Crystals of space group I-4m2 that contain tellurium: band gap, formation energy and lattice parameter a

We calculated the band gap, formation energy and lattice parameter a of 6 crystals of space group I-4m2 that contain tellurium. The method was rev-vdW-DF2, and the program was CP2K 2026.2. The mean atomic mass is not a calculated result. It follows directly from the chemical formula.

| crystal | band gap (eV) | formation energy (eV/atom) | a (Å) | mean atomic mass (u) |
|---|---|---|---|---|
| CdHg4Te5 | 0.00 | -0.14 | 4.7282 | 155.3 |
| ZnCd2Te3 | 0.60 | -0.40 | 4.5674 | 112.2 |
| GeBi2Te4 | 0.00 | -0.07 | 6.2785 | 143.0 |
| Sc2GeTe4 | 0.16 | -0.93 | 5.9056 | 96.1 |
| GeSb2Te4 | 0.00 | 0.00 | 6.1619 | 118.1 |
| ZnPb2Te3 | 0.29 | -0.20 | 4.6606 | 143.8 |

There is an inverse tendency between lattice parameter a and band gap. Crystals with a larger lattice parameter a mostly show a smaller band gap. The trend does not hold for Sc2GeTe4 and CdHg4Te5. Sc2GeTe4 has a larger lattice parameter a than CdHg4Te5 (5.9056 Å and 4.7282 Å). Its band gap of 0.16 eV is still larger than the 0.00 eV of CdHg4Te5. Of the crystals listed, 3 contain germanium. These have a mean lattice parameter a of 6.1153 Å, compared with 4.6521 Å for the remainder.